**A table of maximum atomic spin moment, formation energy and mean nearest-neighbour distance for crystals of three elements**

Consider the 9 crystals of three elements in the table below, whose maximum atomic spin moment, formation energy and mean nearest-neighbour distance have been obtained from PBEsol calculations run in VASP. Note that the column for the mean atomic mass comes from the formula alone and not from the calculations.

```
crystal	structure	max. spin moment of an atom (μB)	formation energy (eV/atom)	mean atomic mass (u)	mean nearest-neighbour distance (Å)
Fe2PS5	Imma	0.85	-0.164	38	2.1525
V3PbO8	Cmmm	0.82	-2.048	41	1.9231
FeCo2Ni	Pmm2	2.42	0.019	58	2.4531
MnAg2N2	P-3m1	2.50	0.252	60	2.1622
CoNiCu2	I-4m2	1.52	0.123	61	2.4799
MnNiSb	I-4m2	3.63	-0.115	78	2.5253
TbZn2Ga	Heusler	5.66	-0.325	90	2.8381
MnNi2Pt3	P2/m	3.32	-0.166	126	2.6045
CoNi2Pt12	I4/m	1.97	-0.031	168	2.6866
```

There is a general tendency for the mean nearest-neighbour distance to be larger in crystals whose mean atomic mass is higher, even if not every pair follows it. V3PbO8 and Fe2PS5 go against this tendency. V3PbO8 has the higher mean atomic mass (41 u against 38 u), yet its mean nearest-neighbour distance is smaller: 1.9231 Å against 2.1525 Å. The mean nearest-neighbour distance ranges from 1.9231 Å for V3PbO8 up to 2.8381 Å for TbZn2Ga.